Computed band gap, density, elastic constant C12 and effective electron mass across crystals of space group Fm-3m

The following values of band gap, density, elastic constant C12 and effective electron mass were calculated for 10 crystals of space group Fm-3m with PBEsol, using GPAW 26.7.0.

```
crystal,band gap (eV),density (g/cm³),C12 (GPa),electron mass (mₑ)
Ba2ZnTeO6,0.815,7.0,108.38,0.20
Li8I7Cl,3.635,4.1,16.72,0.40
Cs2InAgF6,1.909,5.5,39.98,0.42
K2SnCl6,2.342,2.8,11.75,0.44
BaSrHf2O6,3.579,7.9,82.91,0.46
Rb2SnCl6,2.438,3.3,10.02,0.47
K2NaAlF6,7.000,3.0,25.47,0.53
Cs2SnF6,5.811,4.4,10.34,0.69
Cs2NaYCl6,5.035,3.3,10.12,1.33
Ba2ZnWO6,2.934,7.8,115.81,1.45
```

Crystals with a higher density tend to have a higher elastic constant C12. Cs2SnF6 and K2NaAlF6 run against this tendency: Cs2SnF6 has the higher density (4.4 g/cm³ against 3.0 g/cm³), yet its elastic constant C12 is lower (10.34 GPa against 25.47 GPa). The 3 crystals that contain barium have a mean elastic constant C12 of 102.37 GPa, the others one of 17.77 GPa.